Computed density of states near the Fermi level, density, formation energy and volume per atom for a set of crystals that contain vanadium

This table gives calculated density of states near the Fermi level, density, formation energy and volume per atom for 19 crystals that contain vanadium. The method is r2SCAN+SOC, and the program is the unnamed code.

```
crystal      structure  DOS within 0.2 eV of the Fermi level (states/eV per atom)  density (g/cm³)  formation energy (eV/atom)  volume per atom (Å³)
VP2               C2/m                                                       0.13              4.6                     -0.6611                  13.6
TaNbVN3            P-6                                                       0.23              9.5                     -1.2423                  10.6
TiVSi2Ge2         F222                                                       0.33              5.9                     -0.3378                  14.1
ZrTaVN3            P-6                                                       0.36              9.2                     -1.2789                  11.0
Ti2VGe6           C222                                                       0.38              7.0                     -0.3034                  15.3
HfTaVC3           Imm2                                                       0.38             11.4                     -0.7612                  10.9
VW2             I4/mmm                                                       0.45             15.5                     -0.0852                  14.9
TaVC2           P4/mmm                                                       0.48             10.5                     -0.6185                  10.2
V6CN2            P-31m                                                       0.49              6.1                     -0.9391                  10.5
TaVGe           P4/nmm                                                       0.55             11.1                     -0.4297                  15.2
VRh3          P6_3/mmc                                                       0.59             11.1                     -0.4221                  13.4
ZrV2C             Cmcm                                                       0.69              6.6                     -0.3909                  12.8
V5Si              Cmmm                                                       0.84              6.0                     -0.2835                  13.0
V3WSi2            Fmm2                                                       0.93              8.1                     -0.4006                  13.5
V7Pt             Im-3m                                                       0.93              8.6                     -0.2517                  13.3
V7Rh             Im-3m                                                       1.20              7.2                     -0.1952                  13.2
Nb2V            I4/mmm                                                       1.55              8.0                      0.0478                  16.5
VRu          CsCl type                                                       1.56              9.5                     -0.2824                  13.3
ZrV2       cubic Laves                                                       2.03              6.5                      0.0792                  16.4
```

Knowing the volume per atom of a crystal here says little about its density. Density follows from two quantities: the mean atomic mass and the volume per atom. Their ratio, in u per Å³, becomes g/cm³ after multiplication by 1.6605. For VP2 and VRh3, the volumes per atom almost match at 13.6 Å³ and 13.4 Å³, yet the densities are clearly apart, 4.6 g/cm³ against 11.1 g/cm³.